The values in the table come from PBEsol calculations in the unnamed code and give the Drude plasma energy and minimum optical phonon frequency of 11 crystals of space group I4/mmm.

```
crystal   Drude plasma energy (eV)  min. optical phonon at Γ (cm⁻¹)
TiAl2Mo                       5.01                            197.2
TiAl4Cu                       4.14                             24.2
BaNi2As2                      4.62                             34.7
W2Ge3                         4.77                             90.5
Nb2Mo3                        7.33                            113.0
Nb3CN2                        8.73                            126.2
Sn                           11.34                             35.4
Ti2Cd                         3.38                            107.9
Zr3Sn                         4.00                            127.4
CsO2                          1.88                            127.8
Pt2W                          2.43                             75.6
```

Across the table, the minimum optical phonon frequency gives no clear indication of the Drude plasma energy. Although Nb3CN2 and CsO2 share almost the same minimum optical phonon frequency (126.2 cm⁻¹ and 127.8 cm⁻¹), their Drude plasma energy is clearly different, 8.73 eV and 1.88 eV.